### Calculated static permittivity, volume per atom and effective electron mass of crystals that contain zinc

The table below lists the static permittivity, volume per atom and effective electron mass of 9 crystals that contain zinc, all calculated with r2SCAN in the unnamed code.

| crystal | structure | static relative permittivity | volume per atom (Å³) | electron mass (mₑ) |
|---|---|---|---|---|
| ZnBe3Se4 | P-43m | 8.1 | 18.55 | 0.4 |
| ZnCO3 | R-3c | 9.7 | 9.34 | 0.7 |
| ZnAg2SiS4 | Pmn2_1 | 8.5 | 20.77 | 0.2 |
| ZnSiO3 | Imm2 | 12.3 | 8.70 | 0.4 |
| ZnBe3SeS3 | R3m | 7.9 | 16.41 | 0.4 |
| MgZnF4 | I4_1md | 6.3 | 11.19 | 0.5 |
| Ca2ZnO3 | P-3m1 | 22.2 | 12.25 | 0.4 |
| Zn2AlAgSeS3 | Cm | 8.5 | 21.14 | 0.2 |
| MgZn3Te2Se2 | C2 | 9.4 | 26.57 | 0.1 |

Where the effective electron mass is larger, the volume per atom is usually smaller. For MgZnF4 and ZnSiO3 the rule breaks down. The effective electron mass is 0.5 mₑ for MgZnF4 and 0.4 mₑ for ZnSiO3, while the volume per atom is 11.19 Å³ for MgZnF4 and 8.70 Å³ for ZnSiO3, so the volume per atom of MgZnF4 is larger. Of all the entries, MgZn3Te2Se2 has the largest volume per atom, at 26.57 Å³, and ZnSiO3 has the smallest, at 8.70 Å³.